The band gap and ionisation energy of 11 films with (11-20) faces were obtained from PBEsol calculations performed with Quantum ESPRESSO and are collected in the table.

```
crystal            crystal structure    film  band gap (eV)  ionisation energy (eV)
GaInCu2O4(11-20)               P-3m1   7.8 Å          0.294                     4.6
Al2CS(11-20)                     R3m   6.9 Å          1.079                     4.9
GeS(11-20)                       R3m   3.8 Å          1.014                     5.0
MgGeN2(11-20)                    R3m   8.0 Å          0.727                     5.0
GaIn4SbAs4(11-20)                R3m   4.3 Å          1.373                     5.0
Zn2HgTe2Se(11-20)               P3m1   4.3 Å          1.888                     5.4
Al3InN4(11-20)                  P3m1   6.4 Å          1.500                     5.5
AlAs(11-20)                 wurtzite   8.0 Å          1.620                     5.5
ZnCdSe2(11-20)                   R3m   6.2 Å          1.642                     5.7
KNaI2(11-20)                    R-3m   4.7 Å          3.679                     5.7
Na3YCl6(11-20)                   R-3  14.1 Å          4.556                     7.0
```

- The largest band gap in the table is found for Na3YCl6(11-20) (4.556 eV), and the smallest for GaInCu2O4(11-20) (0.294 eV).
- A larger band gap is, in most cases, accompanied by a higher ionisation energy.
- Not every pair fits. For Al2CS(11-20) the band gap is 1.079 eV and the ionisation energy is 4.9 eV. For MgGeN2(11-20) they are 0.727 eV and 5.0 eV. The ionisation energy of Al2CS(11-20) is lower, although its band gap is larger.